### Computed maximum zone-centre phonon frequency without LO shift, minimum optical phonon frequency and band gap for a set of crystals of space group P3m1 that contain oxygen

The maximum zone-centre phonon frequency without LO shift, minimum optical phonon frequency and band gap given below for 7 crystals of space group P3m1 that contain oxygen were obtained from PBEsol calculations performed with GPAW.

```
crystal	max. phonon at Γ, no LO shift (cm⁻¹)	min. optical phonon at Γ (cm⁻¹)	band gap (eV)
HfTiSO	404.6	169	0.0
ScInO3	558.3	135	2.2
LaScO3	576.0	133	3.5
AlInCO	620.6	123	0.0
ZnCuO2	486.9	76	0.0
La2LuYO6	566.8	64	4.0
MgZnCd2O4	593.5	41	0.3
```

For the crystals considered here, knowing the band gap gives little indication of the minimum optical phonon frequency.